# Calculated ionisation energy, band gap and electron affinity of films that contain aluminium

Here we collect 9 films that contain aluminium together with their ionisation energy, band gap and electron affinity. Every value was calculated with PBEsol+D3(BJ), using VASP. The atomic positions and cell shapes come from an earlier relaxation with PBEsol.

| crystal | crystal structure | film | ionisation energy (eV) | band gap (eV) | electron affinity (eV) |
|---|---|---|---|---|---|
| Al2Ga2In2Sb3As3(10-10) | – | 7 Å, Sb at the surface | 4.063 | 0.1 | 3.92 |
| AlGaAsN(11-20) | P3m1 | 10.6 Å | 4.481 | 0.3 | 4.18 |
| Al3InSb3As(11-20) | R3m | 17.3 Å | 4.712 | 0.4 | 4.27 |
| AlGaInAs3(10-10) | – | 7 Å, As at the surface | 4.926 | 0.9 | 4.05 |
| GaAlAs2(010) | Pmc2_1 | 20.8 Å | 5.081 | 1.1 | 3.99 |
| AlBN2(11-20) | P3m1 | 8.6 Å | 5.174 | 2.7 | 2.46 |
| AlGa3In2As6(10-10) | P31m | 6.1 Å | 5.198 | 0.8 | 4.44 |
| AlGaInP3(11-20) | P3m1 | 7.9 Å | 5.459 | 1.3 | 4.19 |
| AlN(10-10) | wurtzite | 10.8 Å | 5.728 | 2.6 | 3.08 |

Crystals with a higher ionisation energy mostly have a larger band gap as well. AlGa3In2As6(10-10) and GaAlAs2(010) go against the tendency. Although the ionisation energy of AlGa3In2As6(10-10) is higher (5.198 eV versus 5.081 eV), its band gap is smaller than that of GaAlAs2(010) (0.8 eV versus 1.1 eV).